The following table contains calculated values of the densities of states near the Fermi level for 11 crystals of two elements. The calculations were carried out in GPAW 26.7.0 with PBE+SOC. Relaxation of the crystal structures had been carried out with PBEsol in advance. Unlike the other columns, the mean atomic mass was not calculated but derived from the formula.

```
crystal    structure  DOS within 0.2 eV of the Fermi level (states/eV per atom)  mean atomic mass (u)
Ca2Si       P6_3/mmc                                                      0.087                  36.1
YSb        rock salt                                                      0.147                 105.3
Ga3Pt2         P-3m1                                                      0.217                 119.9
InCu5          P-6m2                                                      0.270                  72.1
TaSi2         I4/mmm                                                      0.272                  79.0
Hf2Ge         I4/mcm                                                      0.400                 143.2
In4Au           C2/m                                                      0.419                 131.2
NiCu5          P-6m2                                                      0.451                  62.7
W3Mo2           C2/m                                                      0.501                 148.7
YAl2     cubic Laves                                                      0.588                  47.6
NbCu            R-3m                                                      0.854                  78.2
```

The lowest density of states near the Fermi level is obtained for Ca2Si, with 0.087 states/eV per atom, and the highest for NbCu, with 0.854 states/eV per atom. No consistent connection is found between the mean atomic mass and the density of states near the Fermi level of the crystals listed.